## Crystals of the CsCl type that contain copper: Fermi velocity and bulk modulus

The table below lists Fermi velocity and bulk modulus for 6 crystals of the CsCl type that contain copper, all calculated with PBEsol in VASP.

| crystal | mean Fermi velocity (×10⁵ m/s) | bulk modulus (GPa) |
|---|---|---|
| LaCu | 4.6 | 59.1 |
| GdCu | 4.4 | 72.5 |
| HfCu | 2.6 | 142.1 |
| NbCu | 4.2 | 185.5 |
| TaCu | 3.8 | 205.9 |
| CuRh | 3.1 | 215.5 |

Between HfCu, at 2.6 ×10⁵ m/s, and LaCu, at 4.6 ×10⁵ m/s, lie all other Fermi velocities of the table. A higher Fermi velocity goes, on the whole, with a lower bulk modulus. Compared with HfCu, TaCu has a higher Fermi velocity, 3.8 ×10⁵ m/s against 2.6 ×10⁵ m/s. Even so, its bulk modulus of 205.9 GPa is higher than that of HfCu, 142.1 GPa.